### Table of maximum zone-centre phonon frequency without LO shift, minimum optical phonon frequency and mean nearest-neighbour distance for crystals that contain hydrogen

For 10 crystals that contain hydrogen, maximum zone-centre phonon frequency without LO shift, minimum optical phonon frequency and mean nearest-neighbour distance were calculated with PET-MAD-S 1.6 in UPET and are tabulated below. Mean atomic masses come directly from the formulas, not from the calculations.

```
crystal,structure,mean atomic mass (u),"max. phonon at Γ, no LO shift (cm⁻¹)",min. optical phonon at Γ (cm⁻¹),mean nearest-neighbour distance (Å)
Cu2HN,R3m,36,2979,-413.55,1.511
Hg2PH,R3m,108,1183,-336.11,2.134
Na4LiH5,I4/mmm,10,1101,-212.16,2.226
NaLiB2H8,Amm2,5,2515,-138.21,1.362
ScGaTe2H2,Pmm2,62,1514,-68.55,2.226
RbH,P6_3/mmc,43,538,52.57,2.885
YAlAg2H8,I-4,28,1901,53.47,1.825
LaH2F,P4/mmm,40,1057,70.65,2.338
BaSrH4,P4/mmm,38,1019,107.97,2.597
Be2CuH6,C222,10,2217,155.22,1.456
```

The largest mean nearest-neighbour distance belongs to RbH (2.885 Å), the smallest to NaLiB2H8 (1.362 Å). Crystals whose maximum zone-centre phonon frequency without LO shift is higher tend to have a smaller mean nearest-neighbour distance. An exception: Cu2HN has the higher maximum zone-centre phonon frequency without LO shift (2979 cm⁻¹ against 2515 cm⁻¹ for NaLiB2H8) but a larger mean nearest-neighbour distance (1.511 Å against 1.362 Å).

Frequencies listed as negative are imaginary. Their presence means the structure is not stable in this form.